The following table gives the distance to the site's neighbours, density of states near the Fermi level and substitution energy for 11 point defects in crystals that contain tantalum. The values are results of r2SCAN+rVV10 calculations run in the unnamed plane-wave code.

```
crystal   crystal structure                      defect  mean distance to neighbours (Å)  DOS within 0.4 eV of the Fermi level (states/eV per atom)  substitution energy (eV)
Ta3Au                 Pm-3n   W-doped, cell of 32 atoms                            2.998                                                      1.051                       0.5
Ta                      bcc   Y-doped, cell of 32 atoms                            2.949                                                      1.246                       2.0
TaSe2                   R3m  Sb-doped, cell of 24 atoms                            2.799                                                      0.539                       2.3
TaPd3                I4/mmm  Nb-doped, cell of 36 atoms                            2.776                                                      0.373                       0.2
TaAl5Rh4             P4/mmm  Ge-doped, cell of 40 atoms                            2.554                                                      0.341                       1.9
TaS2                    R3m   P-doped, cell of 24 atoms                            2.454                                                      0.482                       2.1
Ta4NbC4                I4/m   S-doped, cell of 36 atoms                            2.414                                                      0.333                       1.5
Ta5NbN6                  Cm  Ru-doped, cell of 24 atoms                            2.300                                                      0.218                       4.6
ZrTa2C3               P-3m1  Ti-doped, cell of 24 atoms                            2.255                                                      0.293                       0.2
Ta2GaC             P6_3/mmc   W-doped, cell of 32 atoms                            2.143                                                      0.342                       1.3
TaWO4               P-42_1m   N-doped, cell of 24 atoms                            2.003                                                      0.336                       3.0
```

The crystals W-doped Ta3Au and N-doped TaWO4 mark the two ends of the range in distance to the site's neighbours, with 2.998 Å and 2.003 Å, respectively. In general, the density of states near the Fermi level is higher where the distance to the site's neighbours is larger. Against this tendency, S-doped Ta4NbC4 has a larger distance to the site's neighbours than W-doped Ta2GaC (2.414 Å and 2.143 Å) but a lower density of states near the Fermi level (0.333 states/eV per atom and 0.342 states/eV per atom). A comparison of group means shows that the 3 crystals that contain carbon average 2.271 Å in distance to the site's neighbours, and the others 2.604 Å. The defects are neutral, and their energies are for atoms exchanged with the pure elements.